### Results for crystals of space group Pmm2: Fermi velocity and density of states near the Fermi level

Using FLEUR MaX-R8.1, LDA calculations were carried out for 9 crystals of space group Pmm2. The table holds their calculated Fermi velocity and density of states near the Fermi level. The geometries came from an earlier relaxation with PBEsol. The mean atomic mass in the table was not a calculated result but followed from the formula.

```
crystal  mean Fermi velocity (×10⁵ m/s)  mean atomic mass (u)  DOS within 0.2 eV of the Fermi level (states/eV per atom)
NbMoN2                            4.563                    54                                                        0.4
IrRu3                             5.968                   124                                                        0.8
PtRu3                             3.902                   125                                                        1.1
CuRu3                             2.980                    92                                                        1.1
CrMoN2                            3.432                    44                                                        0.6
NbMoAs2                           3.991                    85                                                        0.4
Au3Sb                             8.386                   178                                                        0.3
Ni3Ir                             1.606                    92                                                        1.9
TaNbC2                            3.558                    74                                                        0.8
```

In general, the density of states near the Fermi level was lower where the Fermi velocity was higher. IrRu3 and NbMoAs2 went against this tendency. IrRu3 had the higher Fermi velocity (5.968 ×10⁵ m/s against 3.991 ×10⁵ m/s), yet its density of states near the Fermi level (0.8 states/eV per atom) was higher than that of NbMoAs2 (0.4 states/eV per atom).